For 19 point defects in crystals that contain silicon, the density of states near the Fermi level and defect formation energy were calculated with r2SCAN, using VASP 6.6.1, and the results are collected in the following table.

```
crystal      crystal structure                                                       defect  DOS within 0.4 eV of the Fermi level (states/eV per atom)  defect formation energy (eV)
Ti5Si3                P6_3/mcm                            Ti interstitial, cell of 33 atoms                                                       0.70                         4.166
Ti3PtSi4                    Pm                                 Pt vacancy, cell of 31 atoms                                                       0.55                         1.624
Ti2NiPtSi2              Pmn2_1                                 Pt vacancy, cell of 23 atoms                                                       0.53                         3.082
Y2AlSi2                   Immm                                 Al vacancy, cell of 34 atoms                                                       0.46                         2.026
Ni2Pt2SiGe3                 Pm   Pt vacancy (next to 4 Ge, 4 Ni and 2 Si), cell of 31 atoms                                                       0.31                         1.796
Si3C                      R-3m                   Si vacancy (next to 1 C), cell of 31 atoms                                                       0.16                         0.422
BaPtSi3                   I4mm            Pt-on-Si antisite (5-fold site), cell of 25 atoms                                                       0.30                        -1.219
TaSi2C3                   P3m1                   Si vacancy (site 2 of 4), cell of 47 atoms                                                       0.20                         6.362
W3MoSi6Ge2                  Pm    Si vacancy (next to 2 Ge, 3 Si and 5 W), cell of 23 atoms                                                       0.35                         2.445
LaIrSi3                   I4mm                   Si vacancy (4-fold site), cell of 24 atoms                                                       0.34                         2.148
Zr2HfTiSi4                  Pm                   Si vacancy (site 1 of 4), cell of 31 atoms                                                       0.44                         2.759
TaSi2                   P6_222                             O interstitial, cell of 28 atoms                                                       0.26                         0.149
MoSi3C4                   P3m1                   Si vacancy (site 3 of 3), cell of 31 atoms                                                       0.26                         5.519
VSi2                    P6_422                                  V vacancy, cell of 26 atoms                                                       0.40                         2.057
Si3GeSn2C4                 R3m                            Kr interstitial, cell of 31 atoms                                                       0.11                         6.787
V2Mo8Si3Ge3                 C2  Ge-on-Si antisite (next to 2 Ge and 8 Mo), cell of 32 atoms                                                       0.57                         0.821
ThSi2                 I4_1/amd                                 Si vacancy, cell of 29 atoms                                                       0.62                        -0.789
Ni3PtSi4                    R3                          Si-on-Pt antisite, cell of 32 atoms                                                       0.33                         3.019
W4Si7Ge                   Amm2                   Si vacancy (site 4 of 5), cell of 23 atoms                                                       0.32                         2.652
```

The highest density of states near the Fermi level is found for the Ti interstitial in Ti5Si3 and the lowest for the Kr interstitial in Si3GeSn2C4. For this set, the defect formation energy and the density of states near the Fermi level appear to be unrelated. A mean density of states near the Fermi level of 0.18 states/eV per atom is found for the 4 crystals that contain carbon, compared with 0.43 states/eV per atom for the rest. The defects are neutral, and their energies refer to atoms exchanged with the pure elements.